**Calculated distance to the site's neighbours and change in volume per atom for nitrogen-doped crystals that contain sulfur**

For 10 nitrogen-doped crystals that contain sulfur, the distance to the site's neighbours and change in volume per atom were calculated with r2SCAN+rVV10, using the unnamed code. The results are collected in the table that follows.

| crystal | crystal structure | defect | mean distance to neighbours (Å) | change in volume (%) |
|---|---|---|---|---|
| PdSeS | P2_1/c | N-doped, cell of 24 atoms | 1.9767 | -2.24 |
| Mo2TeSeS2 | P3m1 | N-doped, cell of 36 atoms | 1.9881 | -0.93 |
| WMoSe2S2 | Pm | N-doped, cell of 24 atoms | 1.9979 | -1.09 |
| TaS2 | R3m | N-doped, cell of 24 atoms | 2.0063 | -0.66 |
| W2Mo2TeS7 | P3m1 | N-doped, cell of 36 atoms | 2.0074 | -1.12 |
| TaSn2Se4S2 | P3m1 | N-doped, cell of 36 atoms | 2.0352 | -0.39 |
| HfS2 | CdI2 type | N-doped, cell of 27 atoms | 2.0420 | -2.72 |
| AgSbS | Pnma | N-doped, cell of 24 atoms | 2.1337 | -3.87 |
| Pd2Te2SeS | P3m1 | N-doped, cell of 36 atoms | 2.1829 | -1.90 |
| SnS2 | CdI2 type | N-doped, +1.6% biaxial strain in the (0001) plane, cell of 27 atoms | 2.2255 | -0.72 |

The distance to the site's neighbours ranges from 1.9767 Å for N-doped PdSeS to 2.2255 Å for N-doped SnS2. Knowing the distance to the site's neighbours of one of these crystals says little about its change in volume per atom. Those 3 crystals that contain molybdenum average 1.9978 Å in distance to the site's neighbours, while the remaining ones average 2.0860 Å. Similar distances to the site's neighbours of 2.0352 Å and 2.0420 Å conceal a clear difference in change in volume per atom between N-doped TaSn2Se4S2 and N-doped HfS2: -0.39 % compared with -2.72 %.